The table lists 6 crystals that contain hydrogen with their effective electron mass, mean nearest-neighbour distance, minimum direct gap and effective hole mass. All values were calculated with PBEsol in ABINIT.

| crystal | structure | electron mass (mₑ) | mean nearest-neighbour distance (Å) | minimum direct gap (eV) | hole mass (mₑ) |
|---|---|---|---|---|---|
| LaYH6O6 | P-6 | 0.6 | 1.1860 | 3.75 | 1.00 |
| Mg3SbH3 | Pm-3m | 0.2 | 2.6037 | 1.56 | 0.56 |
| Mg3PH3 | Pm-3m | 0.3 | 2.3953 | 2.45 | 0.70 |
| InHF2 | P4/mmm | 0.3 | 1.9724 | 2.09 | 0.57 |
| AlH3 | R-3c | 0.3 | 1.7269 | 2.47 | 1.05 |
| Mg3AsH3 | Pm-3m | 0.2 | 2.4501 | 2.15 | 0.65 |

As a tendency, the minimum direct gap is larger in crystals whose effective hole mass is larger. Compare AlH3 with LaYH6O6. The effective hole mass is 1.05 mₑ for AlH3 and 1.00 mₑ for LaYH6O6. The minimum direct gap is 2.47 eV for AlH3 and 3.75 eV for LaYH6O6, so it is smaller for the crystal with the larger effective hole mass. LaYH6O6 has the largest minimum direct gap in the table, 3.75 eV. Mg3SbH3 has the smallest, 1.56 eV. The mean minimum direct gap is 2.05 eV for the 3 crystals that contain magnesium, and 2.77 eV for the others.